# Exercise: formation energy and volume per atom for a set of crystals that contain tin

The values in the table were not taken from experiment but calculated with r2SCAN in VASP: they gave the formation energy and volume per atom of 15 crystals that contain tin. The mean atomic mass needed no calculation of the kind described above, since it followed from the formula alone.

| crystal | formation energy (eV/atom) | volume per atom (Å³) | mean atomic mass (u) |
|---|---|---|---|
| SiGe8Sn3 (P31m) | 0.086 | 25.50 | 80.4 |
| SnAs (zinc blende) | 0.146 | 32.45 | 96.8 |
| CdSn2Te2Se (P3m1) | -0.352 | 29.31 | 114.0 |
| Sc2CdSnO6 (P-6m2) | -2.460 | 13.30 | 41.7 |
| In2SnTe (I-42d) | -0.236 | 36.54 | 119.0 |
| Si3SnO8 (Fmm2) | -2.600 | 19.89 | 27.6 |
| SnPb2C (P3m1) | 0.761 | 26.02 | 136.3 |
| Si2SnC2 (Cm) | 0.562 | 14.39 | 39.8 |
| CsSnI2Cl (P4/mmm) | -1.324 | 43.64 | 108.2 |
| Sc2SnSe4 (I-4m2) | -1.396 | 25.36 | 74.9 |
| ZnSnTeSe (P4/mmm) | -0.294 | 25.51 | 97.7 |
| AlSnTe2 (P4/mmm) | -0.164 | 28.86 | 100.2 |
| In4Ni3Sn (P4mm) | -0.057 | 18.11 | 94.3 |
| Co3SiSn3 (Cm) | 0.033 | 16.61 | 80.1 |
| SiGeSn3 (Pm) | 0.097 | 29.45 | 91.4 |

The table showed a tendency for the mean atomic mass to be higher in crystals whose volume per atom was larger. One exception was SnAs. Its volume per atom of 32.45 Å³ was larger than the 26.02 Å³ of SnPb2C, but its mean atomic mass of 96.8 u was lower than the 136.3 u of SnPb2C. Reading down the column, we found the largest volume per atom for CsSnI2Cl (43.64 Å³) and the smallest volume per atom for Sc2CdSnO6 (13.30 Å³).